### Change in volume per atom and maximum gap near the Fermi level across a set of cobalt-doped crystals

This table covers 7 cobalt-doped crystals. For each crystal it gives change in volume per atom and maximum gap near the Fermi level. The values come from HSE06 calculations run in the unnamed plane-wave code.

\begin{tabular}{lrrrr}
\hline
crystal & crystal structure & defect & change in volume (\%) & max. gap near the Fermi level (eV) \\
\hline
LiO & P6\_3/mmc & Co-doped, cell of 72 atoms & 0.532 & 2.38 \\
Ge & P4\_32\_12 & Co-doped, cell of 48 atoms & -0.864 & 0.31 \\
ZnS & R3m & Co-doped, cell of 30 atoms & -0.133 & 3.24 \\
LaAlO3 & R-3c & Co-doped, cell of 40 atoms & 1.199 & 2.95 \\
Mg2C & antifluorite & Co-doped, cell of 48 atoms & -0.695 & 1.22 \\
MgTe & wurtzite & Co-doped, cell of 48 atoms & -0.669 & 2.88 \\
AlCuO2 & P6\_3/mmc & Co-doped, cell of 32 atoms & -0.228 & 2.75 \\
\hline
\end{tabular}

In this table, a larger change in volume per atom tends to go with a larger maximum gap near the Fermi level. The tendency has exceptions. The tendency does not hold for every pair. For Co-doped LiO, the change in volume per atom is larger than for Co-doped MgTe (0.532 % and −0.669 %), but the maximum gap near the Fermi level is smaller (2.38 eV and 2.88 eV). Of all crystals in the table, Co-doped LaAlO3 has the largest change in volume per atom, with 1.199 %. Co-doped Ge has the smallest, with −0.864 %.